### Computed density and volume per atom for a set of crystals that contain titanium

For 8 crystals that contain titanium, the density and volume per atom were determined by calculation. The method was revPBE and the code was SIESTA. Unlike the other columns, the mean atomic mass is determined by the formula and not by calculation.

```
crystal,structure,density (g/cm³),mean atomic mass (u),volume per atom (Å³)
TiO2,P4_2/mnm,4.08,26.62,10.8
TiO2,Pbcn,4.15,26.62,10.7
TiSiGe,F222,5.30,49.53,15.5
SrTi2PbO6,P4/mmm,6.41,48.65,12.6
ZrHfTi6N8,Amm2,6.64,41.81,10.5
Ba2TiPbO6,P4/mmm,6.90,62.57,15.1
ZrHfTiPb3O9,P3m1,8.36,72.21,14.3
Ti2W2Si3Ge,Pmm2,8.42,77.54,15.3
```

A higher mean atomic mass is, for the most part, accompanied by a larger volume per atom. ZrHfTiPb3O9 and TiSiGe run counter to this tendency. The mean atomic mass of ZrHfTiPb3O9 (72.21 u) exceeds that of TiSiGe (49.53 u), whereas the volume per atom of ZrHfTiPb3O9 (14.3 Å³) is smaller than that of TiSiGe (15.5 Å³). Of the crystals considered, TiSiGe has the largest volume per atom, at 15.5 Å³, whereas ZrHfTi6N8 has the smallest, at 10.5 Å³.

It should be borne in mind that such calculations cannot show whether every crystal considered here can be made, and some are purely hypothetical.